The table lists the minimum direct gap, electron affinity and ionisation energy of 7 sheets that contain selenium. The values were calculated with PBEsol+D3(BJ) in PySCF 2.15.1. All structures were first relaxed with PBE+D3(BJ). The values were then calculated on these structures.

\begin{tabular}{lrrrr}
\hline
crystal & form & minimum direct gap (eV) & electron affinity (eV) & ionisation energy (eV) \\
\hline
Al2SeS & single layer & 2.586 & 4.1 & 5.981 \\
InSe & single layer & 1.623 & 4.4 & 5.986 \\
GaSe & turned 180°, Se over Se & 1.596 & 4.0 & 5.537 \\
In2SeS & 2 layers & 1.134 & 4.7 & 5.826 \\
BiSb3Te4Se2 & single layer & 0.988 & 4.4 & 5.049 \\
Bi2Se3 & 2 layers & 0.508 & 5.1 & 5.613 \\
GeSnSe2S2 & 2 layers & 0.386 & 5.6 & 5.756 \\
\hline
\end{tabular}

Among these crystals, the minimum direct gap is largest for Al2SeS and smallest for GeSnSe2S2. The values are 2.586 eV and 0.386 eV. The minimum direct gap and the electron affinity tend to move in opposite directions. A larger minimum direct gap usually goes with a smaller electron affinity. Compare Al2SeS and GaSe. The minimum direct gap is 2.586 eV for Al2SeS and 1.596 eV for GaSe. The electron affinity is 4.1 eV for Al2SeS and 4.0 eV for GaSe. So Al2SeS has the larger minimum direct gap but the larger electron affinity.